**Comparison of oxygen vacancies in crystals that contain oxygen by maximum shift of a host atom, defect formation energy and outward shift of the neighbours**

For 21 oxygen vacancies in crystals that contain oxygen, the maximum shift of a host atom, defect formation energy and outward shift of the neighbours given below were calculated with MACE-MPA-0 in MACE.

```
crystal     crystal structure                                               defect  max. shift of a host atom (Å)  defect formation energy (eV)  mean outward shift of neighbours (Å)
Ir2Pb2O7                Fd-3m            O vacancy (4-fold site), cell of 43 atoms                          0.224                         0.337                                 -0.07
ReTcO6                 P4/mmm           O vacancy (next to 2 Re), cell of 31 atoms                          0.199                         2.839                                  0.05
Ba3ZnRu2O9              P-3m1           O vacancy (next to 2 Ru), cell of 29 atoms                          0.120                         3.012                                  0.11
TiSnPb2O6                I4mm            O vacancy (site 2 of 3), cell of 29 atoms                          0.713                         3.156                                  0.23
Sr2TiRuO6              P4/mmm           O vacancy (next to 2 Ru), cell of 29 atoms                          0.454                         3.378                                 -0.45
SrRuO3                   Cmcm            O vacancy (5-fold site), cell of 29 atoms                          0.130                         3.683                                 -0.02
Ba2LaCu3O6             P4/mmm            O vacancy (5-fold site), cell of 23 atoms                          0.182                         4.130                                 -0.18
HfSn3O8                  P2/m            O vacancy (site 2 of 4), cell of 23 atoms                          0.177                         4.212                                  0.04
SnSiO4                   Cmmm            O vacancy (3-fold site), cell of 23 atoms                          0.204                         4.329                                  0.14
Zn3CdO4                  P3m1            O vacancy (site 2 of 4), cell of 31 atoms                          0.315                         4.342                                 -0.09
Ga4GeO8                  C2/m  O vacancy (next to 1 Ga and 2 Ge), cell of 25 atoms                          0.340                         4.475                                 -0.10
SrTiO3                 I4/mcm            O vacancy (6-fold site), cell of 39 atoms                          0.183                         4.756                                  0.15
BaTiO3                    R3m                          O vacancy, cell of 34 atoms                          0.361                         4.798                                  0.23
HfTi3O8                    Cm            O vacancy (site 3 of 8), cell of 35 atoms                          0.239                         4.879                                  0.18
Ba3ZrTi2O9              P-3m1           O vacancy (next to 2 Ti), cell of 29 atoms                          0.190                         4.949                                  0.19
ScAgO2               P6_3/mmc                          O vacancy, cell of 31 atoms                          0.296                         4.993                                  0.00
BaSrNb2O6              P4/mmm            O vacancy (site 2 of 3), cell of 29 atoms                          0.133                         5.468                                 -0.13
Zr3HfO8                 I-42m  O vacancy (next to 1 Hf and 1 Zr), cell of 23 atoms                          0.289                         5.846                                  0.10
Sr2TiNbO6              P4/mmm  O vacancy (next to 1 Nb and 1 Ti), cell of 29 atoms                          0.215                         5.921                                 -0.02
Ba2HfO4                I4/mmm           O vacancy (next to 2 Hf), cell of 34 atoms                          0.171                         5.935                                  0.11
Ca3InO                  Pm-3m                          O vacancy, cell of 34 atoms                          0.152                         6.279                                  0.15
```

Averaged over the 3 crystals that contain ruthenium, the outward shift of the neighbours is -0.12 Å, against 0.05 Å for the rest. The defect formation energy and the outward shift of the neighbours show no clear relation in this table. Energies are for neutral defects, with the pure elements as the source and sink of exchanged atoms.